### Results for crystals that contain phosphorus: estimated Vickers hardness and volume per atom

Calculations with PET-MAD-S 1.6 in UPET 0.3.1 were carried out for 11 crystals that contain phosphorus. The table gives the resulting estimated Vickers hardness and volume per atom. The mean atomic mass listed in the table is not a result of the calculations but follows directly from the chemical formula.

```
crystal       structure  estimated Vickers hardness (GPa)  mean atomic mass (u)  volume per atom (Å³)
In2SbP               Cm                               3.8                 95.59                 29.95
In4SbAsP2          Pmm2                               3.9                 89.74                 28.49
AlInSbP            P3m1                               4.2                 73.63                 27.20
Ga2InSbP2          Imm2                               5.2                 73.00                 24.44
Al4InSb2P3           Cm                               5.2                 55.92                 24.85
Al5In2SbAsP5         Cm                               5.6                 51.15                 23.38
AlGaInP3             Cm                               6.2                 50.74                 22.01
Al2AsP            P-4m2                               6.6                 39.96                 21.70
AlGaPN             Pmm2                              10.7                 35.42                 15.09
GaBP2               R3m                              12.2                 35.62                 15.72
B6P5N              P31m                              26.3                 19.48                 10.62
```

Of the crystals in the table, B6P5N has the highest estimated Vickers hardness at 26.3 GPa, and In2SbP the lowest at 3.8 GPa. As a rule, the crystals whose estimated Vickers hardness is higher are those whose mean atomic mass is lower. The tendency is not without exceptions. One departure from the trend concerns GaBP2 and AlGaPN. With an estimated Vickers hardness of 12.2 GPa, GaBP2 lies above AlGaPN at 10.7 GPa, but its mean atomic mass, 35.62 u, is higher than that of AlGaPN, 35.42 u. Whether all of these crystals can actually be prepared is not determined by the calculations, and several of them exist only on paper.